### Calculated distance to the site's neighbours and change in volume per atom of point defects in crystals that contain bromine

Listed below are 6 point defects in crystals that contain bromine with their distance to the site's neighbours and change in volume per atom. These are calculated values, obtained with GFN1-xTB in tblite 0.8.0.

```
crystal,crystal structure,defect,mean distance to neighbours (Å),change in volume (%)
Ag4Br3Cl,Pm-3m,"Li-doped, cell of 32 atoms",2.7577,-1.381
AgBr,wurtzite,"Cl-doped, cell of 48 atoms",2.6439,-0.525
Cu2HgBr4,I-42m,"Ag-doped, cell of 35 atoms",2.7296,-0.252
Ag3Br2Cl,P-3m1,"Zn-doped, cell of 24 atoms",2.8978,0.433
Ag2BrCl,R-3m,"12.5% Zn, −1.5% biaxial strain in the (0001) plane",2.8944,0.471
CuBr2,C2/m,"8.33% Al, −0.8% biaxial strain in the (001) plane",2.4565,1.790
```

As far as this table shows, the distance to the site's neighbours gives no clear indication of the change in volume per atom. At 1.790 %, the change in volume per atom of CuBr2 with 8.33% Al is the largest in the table. That of Li-doped Ag4Br3Cl, at −1.381 %, is the smallest.